The gap between filled and empty levels and substitution energy of 13 copper-doped crystals that contain oxygen were determined by PBEsol calculations in the unnamed code and are presented below.

| crystal | crystal structure | defect | gap between filled and empty levels (eV) | substitution energy (eV) |
|---|---|---|---|---|
| SrTiO3 | I4/mcm | Cu-doped, cell of 40 atoms | 0.000 | 9.6 |
| MgZn4O5 | I4/mmm | Cu-doped, cell of 50 atoms | 0.065 | 2.2 |
| MgCdSiSnO6 | R3 | Cu-doped, cell of 40 atoms | 0.000 | 5.4 |
| GeO2 | Pbcn | Cu-doped, cell of 24 atoms | 0.000 | 5.4 |
| Ta2O5 | C2/c | Cu-doped, cell of 42 atoms | 0.036 | 12.4 |
| In2O3 | R-3c | Cu-doped, cell of 30 atoms | 0.615 | 3.8 |
| Mg2ZnO3 | P-3m1 | Cu-doped, cell of 36 atoms | 0.401 | 2.2 |
| MgTa2O6 | P4_2/mnm | Cu-doped, cell of 36 atoms | 0.208 | 5.4 |
| MgZn2O3 | Cm | Cu-doped, cell of 36 atoms | 0.000 | 5.1 |
| CaZnO2 | P3m1 | Cu-doped, cell of 48 atoms | 0.000 | 5.2 |
| Mg3ZnO4 | Pm-3m | Cu-doped, cell of 32 atoms | 0.106 | 5.1 |
| BaNiO2 | Cmcm | Cu-doped, cell of 32 atoms | 0.000 | 0.8 |
| TiO2 | I4_1/amd | Cu-doped, cell of 54 atoms | 0.311 | 10.1 |

Within this table, no clear relation between the gap between filled and empty levels and the substitution energy is apparent.